## Crystals that contain strontium, calculated volume per atom, density and band gap

This table holds calculated volume per atom, density and band gap for 15 crystals that contain strontium. The method was r2SCAN, and the program was the unnamed code. Mean atomic mass is a property of the formula, not an output of the calculations.

```
crystal            structure  volume per atom (Å³)  density (g/cm³)  band gap (eV)  mean atomic mass (u)
Sr4Bi2PN                Amm2                30.931              5.5           0.00                 101.7
SrTaNiAs2              I-4m2                20.698              7.7           0.00                  95.4
SrGa2                 P6/mmm                25.691              4.9           0.00                  75.7
BaSr2Sn3O6                C2                17.701              6.0           0.39                  63.7
SrTa2O6                P-31m                14.418              7.0           4.95                  60.6
Sr2ZrPbO6               Amm2                14.751              6.4           1.26                  57.0
SrWO4               I4_1/amd                16.903              5.5           5.06                  55.9
Sr2ZrSnO6             P4/mcc                13.596              5.9           4.14                  48.1
SrAl2GaSi              P-3m1                23.232              3.4           0.00                  47.9
BaSrTi2O6               P4mm                12.448              5.6           2.25                  41.7
Sr4Ti3O10             I4/mmm                12.621              5.1           2.27                  38.5
SrCrO3      cubic perovskite                11.078              5.6           0.00                  37.5
SrB2                  P6/mmm                13.975              4.3           0.00                  36.4
KSrTi2O6              P4/mmm                12.009              4.4           0.00                  31.8
SrCaH4                Pmn2_1                13.321              2.7           3.47                  22.0
```

Sorting by band gap does not sort the density in any clear way.